### Crystals of space group P4/mmm and their density and volume per atom

The table lists 8 crystals of space group P4/mmm together with their density and volume per atom, as calculated with PBEsol in GPAW 26.7.0. We did not calculate the mean atomic mass. It is simply worked out from the formula.

| crystal | mean atomic mass (u) | density (g/cm³) | volume per atom (Å³) |
|---|---|---|---|
| Cs2CuSbBr6 | 93 | 4.8 | 32.331 |
| HgRu2Si | 108 | 12.3 | 14.498 |
| VPt | 123 | 14.8 | 13.840 |
| CaHf2SnO6 | 61 | 7.4 | 13.749 |
| Ba2TaIrO6 | 74 | 9.3 | 13.300 |
| SrMgF4 | 31 | 4.0 | 12.962 |
| TiNbPb2O6 | 65 | 8.6 | 12.620 |
| TiNbN2 | 42 | 7.1 | 9.933 |

VPt comes out on top for density with 14.8 g/cm³, while SrMgF4 sits at the bottom with 4.0 g/cm³. As a rough rule here, the higher the density, the higher the mean atomic mass. Compare CaHf2SnO6 with Cs2CuSbBr6. The density is higher for CaHf2SnO6 (7.4 g/cm³ against 4.8 g/cm³), but the mean atomic mass of CaHf2SnO6 is lower (61 u against 93 u). In Cs2CuSbBr6 the atoms are heavier than in CaHf2SnO6, but they also take up more space, 32.331 Å³ versus 13.749 Å³ per atom. Because density is mass divided by volume, this larger volume is what makes Cs2CuSbBr6 the less dense one.